Listed below are 8 crystals of space group P2 that contain oxygen with their effective hole mass, lattice parameter b and lattice parameter c, calculated in Quantum ESPRESSO 7.5 at the PBE level.

```
crystal      hole mass (mₑ)  b (Å)   c (Å)
CdW2SnO8                0.8   6.19  5.2189
LuYTa2O8                1.8   5.62  5.2622
Y2TaNbO8                1.9   5.50  5.3355
LaTa2AlO8               2.3   5.75  5.2218
LaYTa2O8                2.3   5.67  5.4264
Li2ZnSi2O6              2.4   5.80  5.3117
Li2ZnSiGeO6             3.0   5.97  5.4581
Li2ZnGe2O6              4.0   6.08  5.5201
```

In most cases, a larger effective hole mass goes with a larger lattice parameter c. The tendency does not hold for LaTa2AlO8 compared with Y2TaNbO8. Although the effective hole mass of LaTa2AlO8 is larger, at 2.3 mₑ against 1.9 mₑ, its lattice parameter c of 5.2218 Å is smaller than the 5.3355 Å of Y2TaNbO8. The effective hole mass ranges from 0.8 mₑ for CdW2SnO8 to 4.0 mₑ for Li2ZnGe2O6. Not all of these crystals are necessarily possible to make. Calculations of this type cannot decide that, and some exist only on paper.